Using SIESTA and the LDA method, we computed the band gaps for 11 crystals of space group Cm that contain oxygen, and the table gathers them in one place. The crystal structures used here had been relaxed beforehand with a different method, PBE. The mean atomic mass was not computed in the calculations but derived from the formula.

| crystal | band gap (eV) | mean atomic mass (u) |
|---|---|---|
| YAl3O6 | 3.711 | 26.58 |
| Ti3VO8 | 0.000 | 26.88 |
| Al3InO6 | 2.905 | 29.18 |
| Cu4SeSO10 | 0.000 | 32.83 |
| CdCuSeSO8 | 0.000 | 34.58 |
| Y2TaNO8 | 0.441 | 41.73 |
| Y2TaPO8 | 2.546 | 43.14 |
| Y2TaAsO8 | 2.254 | 46.81 |
| Zn2CdO3 | 0.230 | 48.53 |
| Y2TaSbO8 | 2.918 | 50.71 |
| W2TeO9 | 1.040 | 53.27 |

In the series Y2TaNO8 0.441 eV, Y2TaPO8 2.546 eV, Y2TaAsO8 2.254 eV, Y2TaSbO8 2.918 eV, only one element changes, moving down a group of the periodic table, but the band gap does not rise or fall consistently. In this table, the mean atomic mass and the band gap show no clear relation to each other. Of the crystals in the table, 5 contain yttrium. Their mean band gap is 2.374 eV, against 0.696 eV for the others.